Here are 17 crystals that contain tellurium, each with its density, mean nearest-neighbour distance and shear modulus. The numbers come from calculations with PET-MAD-S 1.6+D3(BJ), run in UPET.

| crystal | structure | density (g/cm³) | mean nearest-neighbour distance (Å) | shear modulus (GPa) |
|---|---|---|---|---|
| Zn4Te2SeS | Amm2 | 5.37 | 2.4464 | 26.77 |
| Ga3Te2S | C2/m | 4.86 | 2.4649 | 15.14 |
| ZnCd3Te3S | R3m | 5.61 | 2.5556 | 14.56 |
| Mg4Te2SeS | Pmm2 | 3.40 | 2.5751 | 16.42 |
| MoTeSe | P-6m2 | 7.31 | 2.6238 | 29.27 |
| In4TeSe2S | Cm | 5.36 | 2.6285 | 14.89 |
| GaInTeSe | P3m1 | 5.45 | 2.6329 | 16.35 |
| In8Te2Se3S3 | P3m1 | 5.28 | 2.6506 | 14.94 |
| MgAg2GeTe4 | Ama2 | 5.45 | 2.6617 | 12.03 |
| WMoTe4 | P-6m2 | 8.50 | 2.7227 | 20.95 |
| PdPtTe4 | P2_1/c | 9.19 | 2.7427 | 12.80 |
| CdAg2SnTe4 | I-42m | 5.95 | 2.7772 | 9.90 |
| Bi4Te2Se3S | C2/m | 7.48 | 2.9155 | 19.32 |
| Bi4Te3S3 | Cm | 7.26 | 2.9158 | 18.22 |
| Bi3SbTe3Se3 | Pm | 7.27 | 2.9271 | 17.34 |
| MgTe | rock salt | 4.90 | 2.9524 | 32.62 |
| BiSb3Te6 | Pm | 6.65 | 3.0095 | 16.23 |

Of all the crystals here, MgTe has the highest shear modulus, at 32.62 GPa. CdAg2SnTe4 has the lowest, at 9.90 GPa. For this set of crystals, the shear modulus does not track the mean nearest-neighbour distance. Take Zn4Te2SeS and Ga3Te2S. Their mean nearest-neighbour distance is almost equal, at 2.4464 Å and 2.4649 Å. Yet the shear modulus is 26.77 GPa for one and 15.14 GPa for the other.